## Outward shift of the neighbours, maximum gap near the Fermi level and defect formation energy across a set of point defects in crystals that contain zinc

Each row of the table is one of 11 point defects in crystals that contain zinc, and the columns give the outward shift of the neighbours, maximum gap near the Fermi level and defect formation energy. These values were obtained by calculation with r2SCAN in VASP 6.6.1.

| crystal | crystal structure | defect | mean outward shift of neighbours (Å) | max. gap near the Fermi level (eV) | defect formation energy (eV) |
|---|---|---|---|---|---|
| MgZnSe2 | P3m1 | Se vacancy (site 4 of 6), cell of 35 atoms | -0.29 | 1.7 | 4.38 |
| Zn5HgTe6 | P3m1 | Zn-on-Te antisite (site 3 of 6), cell of 36 atoms | -0.09 | 0.2 | 3.84 |
| MgZn2O3 | P-3m1 | O vacancy (next to 6 Zn), cell of 23 atoms | -0.07 | 1.7 | 4.82 |
| Zn3BeS4 | R3m | Zn vacancy (site 2 of 3), cell of 31 atoms | -0.07 | 3.2 | 4.41 |
| Mg2ZnO3 | P2_1/m | O vacancy (next to 3 Mg and 3 Zn), cell of 23 atoms | -0.05 | 2.7 | 5.62 |
| ZnGeP2 | P-4m2 | Zn-on-Ge antisite, cell of 32 atoms | 0.00 | 0.4 | 0.75 |
| ZnCd2HgTe4 | P3m1 | Hg-on-Cd antisite (site 2 of 2), cell of 32 atoms | 0.01 | 0.5 | 0.77 |
| MgZnSnO4 | Imma | O vacancy (next to 1 Mg, 2 Sn and 1 Zn), cell of 27 atoms | 0.01 | 1.6 | 5.00 |
| Mg5ZnO6 | P-6m2 | O vacancy (site 1 of 4), cell of 35 atoms | 0.02 | 1.7 | 7.06 |
| Zn3Te2Se | P3m1 | Te-on-Se antisite, cell of 24 atoms | 0.12 | 1.3 | 0.44 |
| CdZnS2 | P-4m2 | Cd-on-S antisite, cell of 32 atoms | 0.13 | 1.4 | 4.37 |

- Start by finding the ends of the range. The Zn vacancy in Zn3BeS4 has the largest maximum gap near the Fermi level in the table, 3.2 eV, and the Zn-on-Te antisite in Zn5HgTe6 has the smallest maximum gap near the Fermi level, 0.2 eV.
- Sort the rows by maximum gap near the Fermi level and the defect formation energy mostly climbs along with it, so a larger maximum gap near the Fermi level usually means a higher defect formation energy.
- The Zn vacancy in Zn3BeS4 and the O vacancy in Mg5ZnO6 run against this tendency. The Zn vacancy in Zn3BeS4 has the larger maximum gap near the Fermi level of the two (3.2 eV and 1.7 eV), while its defect formation energy is lower (4.41 eV and 7.06 eV).

Each defect is neutral, and its energy is for atoms exchanged with the pure elements.